Current results on change in volume per atom, distance to the site's neighbours and maximum atomic spin moment for nickel-doped crystals

I have now computed change in volume per atom, distance to the site's neighbours and maximum atomic spin moment for 9 nickel-doped crystals with PBE, running the unnamed code, and the results are collected in the following table.

```
crystal,crystal structure,defect,change in volume (%),mean distance to neighbours (Å),max. spin moment of an atom (μB)
MnSe,rock salt,"Ni-doped, cell of 28 atoms",-1.63,2.6015,4.14
CoRh,R-3m,"Ni-doped, cell of 32 atoms",-0.86,2.5920,1.95
CaCoAgAs2,I-4m2,"Ni-doped, cell of 30 atoms",0.04,2.5598,1.23
KFeTe2,C2/c,"Ni-doped, +3% biaxial strain in the (010) plane, cell of 32 atoms",-1.04,2.5187,2.95
Fe3Co5Pt2,P4/mmm,"Ni-doped, cell of 40 atoms",0.07,2.4696,2.79
CoSi,CsCl type,"Ni-doped, cell of 32 atoms",0.23,2.4154,0.66
Cr4AlCuS8,F-43m,"Ni-doped, cell of 28 atoms",-1.08,2.3664,2.65
NaLiTaNbO6,R3,"Ni-doped, cell of 40 atoms",0.07,2.2004,1.16
CrFeO3,R-3,"Ni-doped, cell of 40 atoms",-0.62,2.0022,3.51
```

I find the largest maximum atomic spin moment for Ni-doped MnSe, at 4.14 μB, and the smallest maximum atomic spin moment for Ni-doped CoSi, at 0.66 μB. Broadly, a crystal with a larger change in volume per atom has a smaller maximum atomic spin moment in these results.

I note an exception in Ni-doped CrFeO3 compared with Ni-doped Cr4AlCuS8: its change in volume per atom is larger (-0.62 % versus -1.08 %), while its maximum atomic spin moment is larger (3.51 μB versus 2.65 μB). For the 4 entries that contain cobalt, I get a mean maximum atomic spin moment of 1.66 μB. The other crystals give a mean of 2.88 μB.